## Table of surface energy and minimum direct gap for films with (110) faces

I ran PBEsol calculations in PySCF on 11 films with (110) faces to get their surface energy and minimum direct gap. The table gives the results.

| crystal | crystal structure | film | surface energy (J/m²) | minimum direct gap (eV) |
|---|---|---|---|---|
| BaTe(110) | rock salt | 9.8 Å | 0.586 | 1.71 |
| PbCl2(110) | fluorite | 7.3 Å | 0.261 | 2.94 |
| CsBr(110) | CsCl type | 18.0 Å | 0.163 | 3.93 |
| In2TeS(110) | Pmn2_1 | 7.8 Å | 0.232 | 0.72 |
| SrO(110) | rock salt | 9.1 Å | 1.325 | 1.74 |
| Al3Sb2P(110) | Cmc2_1 | 12.5 Å | 0.673 | 1.25 |
| SnSeS(110) | I4_1md | 5.3 Å | 0.355 | 1.13 |
| ZnS(110) | zinc blende | 9.5 Å | 0.529 | 2.40 |
| AlN(110) | zinc blende | 9.3 Å | 2.434 | 2.93 |
| AlSb(110) | zinc blende | 15.2 Å | 0.620 | 1.10 |
| Ge2Sb2Te5(110) | P-1 | 10.1 Å | 0.246 | 0.27 |

There is no clear tendency linking the surface energy to the minimum direct gap among these crystals. The minimum direct gap ranges from 0.27 eV for Ge2Sb2Te5(110) to 3.93 eV for CsBr(110). For the 3 entries that contain antimony, the mean minimum direct gap comes to 0.87 eV, compared with 2.19 eV for all others.